CP2K 2026.2 was used to calculate the formation energies of 13 crystals of space group I4mm with PBEsol, and the results were entered in the table. The mean atomic mass listed for each crystal followed from its formula and was not computed.

```
crystal     formation energy (eV/atom)  mean atomic mass (u)
NaLaTiO4                        -3.006                    39
KLaTiO4                         -2.975                    41
RbLaTiO4                        -2.907                    48
Sr3ZrIrO7                       -2.560                    55
TiPbTeO2                        -1.609                    83
ZrHfMoN3                        -1.502                    68
Cs2TeBrCl5                      -1.380                    72
LaGa3Rh                         -0.714                    90
HfRuMoN3                        -0.641                    70
TaVS5                           -0.456                    56
TaSbS5                          -0.169                    66
TaVSe5                          -0.118                    90
WSnSe5                           0.200                   100
```

The highest formation energy was calculated for WSnSe5, at 0.200 eV/atom, and the lowest formation energy for NaLaTiO4, at -3.006 eV/atom. The table showed a tendency for crystals of higher mean atomic mass to have a higher formation energy. Compared with TaVS5, TiPbTeO2 had a higher mean atomic mass, 83 u against 56 u, but a lower formation energy, -1.609 eV/atom against -0.456 eV/atom, contrary to the tendency. Although the mean atomic mass of Sr3ZrIrO7 (55 u) was close to that of TaVS5 (56 u), the formation energy differed markedly between them, -2.560 eV/atom against -0.456 eV/atom. A mean formation energy of -2.611 eV/atom was found for the 5 crystals that contain oxygen, compared with -0.598 eV/atom for the remainder. Down the group, the formation energy rose at every step: NaLaTiO4 -3.006 eV/atom, KLaTiO4 -2.975 eV/atom, RbLaTiO4 -2.907 eV/atom.